Crystals that contain antimony: calculated maximum atomic spin moment and formation energy

For 8 crystals that contain antimony we collect here the maximum atomic spin moment and formation energy, obtained from calculations with PBE+U in VASP. The mean atomic mass column needs no calculation, since it is fixed by the formula of each crystal.

```
crystal,max. spin moment of an atom (μB),formation energy (eV/atom),mean atomic mass (u)
Sr5V2SbO10 (Cm),1.8,-2.85,46
VMoSb2O8 (Pc),1.9,-1.91,43
Rb2Cr2Sb2O7 (C2/m),2.8,-1.89,48
VCo2SbO6 (Cmcm),2.7,-1.80,39
Fe2Sb2O7 (I4_1/amd),3.8,-1.71,42
Ni2SbAsO6 (Cmcm),1.8,-1.53,41
Cd4Fe6SbO12 (Fmm2),4.2,-1.39,48
Eu5Au2Sb (I4/mcm),6.8,-0.75,159
```

Of the crystals in the table, Eu5Au2Sb has the highest formation energy, at -0.75 eV/atom, and Sr5V2SbO10 the lowest, at -2.85 eV/atom. There is a general tendency for the formation energy to be higher where the maximum atomic spin moment is larger. Compare Rb2Cr2Sb2O7 with Ni2SbAsO6. Although Rb2Cr2Sb2O7 has the larger maximum atomic spin moment (2.8 μB versus 1.8 μB), its formation energy of -1.89 eV/atom is lower than that of Ni2SbAsO6, which is -1.53 eV/atom. Averaged over the 3 crystals that contain vanadium, the formation energy is -2.19 eV/atom, compared with -1.45 eV/atom for the remaining ones.